Crystals that contain titanium: Young's modulus, maximum zone-centre phonon frequency without LO shift and bulk modulus

The following table presents calculated values of the Young's modulus, maximum zone-centre phonon frequency without LO shift and bulk modulus for 8 crystals that contain titanium. The calculations were performed in UPET with PET-MAD-S 1.6.

```
crystal            Young's modulus (GPa)  max. phonon at Γ, no LO shift (cm⁻¹)  bulk modulus (GPa)
TiZn (CsCl type)                      81                                 226.7               113.6
Ti2VGe6 (C222)                       207                                 292.1               117.4
HfTiV2Si4 (Pmmm)                     113                                 376.4               137.4
TiNbSi2 (Pmmm)                       151                                 399.2               139.8
ZrTi3Si4 (Pm)                        227                                 437.2               135.4
TiNbN2 (P4/nmm)                      322                                 570.4               278.6
Ti2WSiC2 (P6_3mc)                    296                                 648.7               194.2
Hf2TiWO8 (C2/m)                      212                                 746.2               222.1
```

Crystals with a higher bulk modulus tend to have a higher maximum zone-centre phonon frequency without LO shift as well, although the relation is not strict. HfTiV2Si4 departs from this tendency: its bulk modulus is higher than that of ZrTi3Si4 (137.4 GPa against 135.4 GPa), yet its maximum zone-centre phonon frequency without LO shift is lower (376.4 cm⁻¹ against 437.2 cm⁻¹). Of the crystals in the table, Hf2TiWO8 has the highest maximum zone-centre phonon frequency without LO shift (746.2 cm⁻¹) and TiZn the lowest (226.7 cm⁻¹).